For 10 crystals that contain mercury, the density and Fermi velocity were calculated with r2SCAN. The program used was VASP. The table below shows the results.

```
crystal             density (g/cm³)  mean Fermi velocity (×10⁵ m/s)
Eu2AlHg (Heusler)               7.9                             2.3
Eu2InHg (Heusler)               8.7                             2.4
LiHgO (P4/mmm)                  9.3                             9.4
Li3Hg (Fm-3m)                   5.5                             8.3
LiGdHg2 (Heusler)              10.4                             6.7
NiHg2 (P4/mmm)                 13.0                             5.9
HgPt3 (Cu3Au type)             19.8                             4.0
CaHg2 (P6/mmm)                  9.6                             6.5
AuHgPd2 (Heusler)              14.9                             8.0
LiSmHg2 (Heusler)               9.6                             1.8
```

Knowing the Fermi velocity of a crystal in this table does not tell us much about its density. The highest Fermi velocity in the table belongs to LiHgO (9.4 ×10⁵ m/s), and the lowest to LiSmHg2 (1.8 ×10⁵ m/s).